The table lists the mean nearest-neighbour distances of 7 crystals of space group Pm, calculated with PBE in SIESTA 5.4.2. No calculation enters the mean atomic mass, which is fixed by the chemical formula.

| crystal | mean atomic mass (u) | mean nearest-neighbour distance (Å) |
|---|---|---|
| VPt7Si5Ge3 | 110.93 | 2.48 |
| Cd4Te3S | 108.06 | 2.70 |
| Li4Cd2GeSnS8 | 43.77 | 2.40 |
| CsLiH2O2 | 28.98 | 1.44 |
| Cd4Te3Se | 113.93 | 2.76 |
| Ni3IrSi2Ge2 | 71.22 | 2.36 |
| PtIrSiGe | 122.00 | 2.46 |

Cd4Te3Se has the largest mean nearest-neighbour distance in the table, and CsLiH2O2 has the smallest mean nearest-neighbour distance. The mean nearest-neighbour distance mostly increases together with the mean atomic mass. The trend does not hold for PtIrSiGe and Cd4Te3S. Although the mean atomic mass of PtIrSiGe is higher (122.00 u compared with 108.06 u), its mean nearest-neighbour distance is smaller, at 2.46 Å against 2.70 Å.

Such calculations leave open whether each crystal can be prepared. Some of them exist only on paper.